## Computed band gaps of crystals that contain tin

The values of band gaps below were calculated, not measured. They cover 10 crystals that contain tin and were obtained with RPBE in SIESTA 5.4.2. All structures come from an earlier relaxation with PBEsol. The mean atomic mass is not a result of the calculations. It follows from the formula.

```
crystal	band gap (eV)	mean atomic mass (u)
ZrSnPb2O6 (P4mm)	2.35	72
Cs2SnBr6 (Fm-3m)	1.41	96
SrSnO3 (cubic perovskite)	1.27	51
GeSnO4 (P2_1/c)	0.97	43
Si11Sn (Cm)	0.26	36
MnSnSbN (P3m1)	0.00	77
Ni3Sn (P6_3/mmc)	0.00	74
Mn2FeSn (Ama2)	0.00	71
MnSnAsN (P3m1)	0.00	66
Al2Sn (P6_222)	0.00	58
```

No clear pattern links the mean atomic mass to the band gap in this set. With a mean atomic mass of 72 u, ZrSnPb2O6 nearly matches Mn2FeSn at 71 u. The band gap is 2.35 eV for ZrSnPb2O6 but 0.00 eV for Mn2FeSn. For the 3 crystals that contain oxygen, the mean band gap is 1.53 eV. For the rest it is 0.24 eV.